The data set covers 7 crystals of space group P4/nmm that contain tellurium. Their band gaps are computed values, from WC calculations run in FLEUR. The calculations use structures previously relaxed with a different method, PBEsol. Please note that the mean atomic mass is fixed by the formula alone and is not one of the calculated quantities.

| crystal | mean atomic mass (u) | band gap (eV) |
|---|---|---|
| KLiTe | 58 | 2.483 |
| BaAgTeF | 98 | 1.558 |
| CaAgTeF | 74 | 1.333 |
| BaCuTeF | 87 | 0.844 |
| HfSiTe | 111 | 0.000 |
| SmSbTe | 133 | 0.000 |
| ZrGeTe | 97 | 0.000 |

In most cases, the entries with a larger band gap are those with a lower mean atomic mass. BaAgTeF and BaCuTeF go against this tendency. The band gap of BaAgTeF is larger (1.558 eV compared with 0.844 eV), but its mean atomic mass, at 98 u, is higher than the 87 u of BaCuTeF.